**Crystals of space group P4/mmm: computed formation energy and elastic constant C44**

The table below lists formation energy and elastic constant C44 for 11 crystals of space group P4/mmm, all calculated with PET-MAD-S 1.6+D3(BJ) in UPET.

```
crystal,formation energy (eV/atom),C44 (GPa)
ScAl2F9,-3.937,32.95
Rb4SrSe2F2,-1.810,9.07
Cs2CdCl2F2,-2.384,0.46
YAlN2,-1.307,148.67
Rb2BaZnF6,-3.125,6.09
Rb2CaZnF6,-3.316,26.11
CsKF2,-2.902,1.89
RbN3,-0.260,2.02
SrCa2AsN,-1.267,38.05
Al2InF9,-3.399,24.56
Rb2MgZnF6,-3.239,49.35
```

There is no obvious pattern connecting formation energy with elastic constant C44 in the table. For formation energy, the mean is -3.014 eV/atom across the 8 crystals that contain fluorine and -0.945 eV/atom across the others. The formation energy is highest for RbN3, at -0.260 eV/atom, and lowest for ScAl2F9, at -3.937 eV/atom.